Below are 9 crystals that contain vanadium with their volume per atom and formation energy, as calculated using the unnamed code with HSE06. Unlike the other columns, the mean atomic mass is taken from the formula rather than calculated.

\begin{tabular}{lrrrr}
\hline
crystal & structure & volume per atom (Å³) & mean atomic mass (u) & formation energy (eV/atom) \\
\hline
YVO4 & I4\_1/a & 11.7 & 34 & -3.12 \\
NbVN2 & P3m1 & 11.6 & 43 & -0.82 \\
VMoSi4 & Cmme & 12.9 & 43 & -0.50 \\
V3MoSi2 & Fmm2 & 13.3 & 51 & -0.47 \\
Nb2V2Si4As3P & I4mm & 14.7 & 55 & -0.62 \\
Ta2VC3 & P-3m1 & 10.3 & 75 & -0.65 \\
Ta2VCN2 & Pm & 10.7 & 75 & -0.85 \\
ZrTaV4 & Cm & 15.5 & 79 & -0.02 \\
VAg3Te4 & P-43m & 34.3 & 111 & -0.26 \\
\hline
\end{tabular}

Of all entries, ZrTaV4 has the highest formation energy at −0.02 eV/atom, while YVO4 has the lowest at −3.12 eV/atom. Formation energy and volume per atom tend to rise together here, with some exceptions. Compare Ta2VC3 with YVO4. The formation energy of Ta2VC3 is higher (−0.65 eV/atom against −3.12 eV/atom), yet its volume per atom (10.3 Å³) is smaller than that of YVO4 (11.7 Å³).